This memo reports effective hole mass and effective electron mass for 16 crystals that contain magnesium. All values come from GLLB-SC calculations in GPAW. A prior PBE relaxation fixes the structures used here.

| crystal | hole mass (mₑ) | electron mass (mₑ) |
|---|---|---|
| MgZnCd2Te3Se (Pm) | 0.287 | 0.125 |
| BaMgTeS (R3m) | 0.564 | 0.448 |
| MgCd2Te2Se (P3m1) | 0.291 | 0.128 |
| MgZn2SeS2 (I-4m2) | 0.494 | 0.206 |
| MgZn2CdSe2S2 (Cmm2) | 0.457 | 0.181 |
| CaMg2Sb2 (P-3m1) | 0.264 | 0.327 |
| MgGeSe2 (P3m1) | 0.133 | 0.138 |
| MgZn2CdS4 (Pm) | 0.565 | 0.225 |
| Mg3Te2Se (P6_3mc) | 0.718 | 0.243 |
| Mg3Se2S (P3m1) | 0.718 | 0.260 |
| MgZn2CdS4 (P3m1) | 0.625 | 0.213 |
| MgZnCdTe3 (P3m1) | 0.286 | 0.115 |
| MgGeN2 (R-3m) | 0.759 | 0.455 |
| MgZnSe2 (P3m1) | 0.417 | 0.162 |
| MgPbSeS (R3m) | 1.448 | 0.439 |
| MgZn2CdTe4 (Pm) | 0.298 | 0.117 |

A larger effective hole mass usually goes with a larger effective electron mass in this set. Compare MgZn2CdSe2S2 and CaMg2Sb2. The effective hole mass of MgZn2CdSe2S2 is larger, 0.457 mₑ against 0.264 mₑ, yet its effective electron mass of 0.181 mₑ is smaller than the 0.327 mₑ of CaMg2Sb2.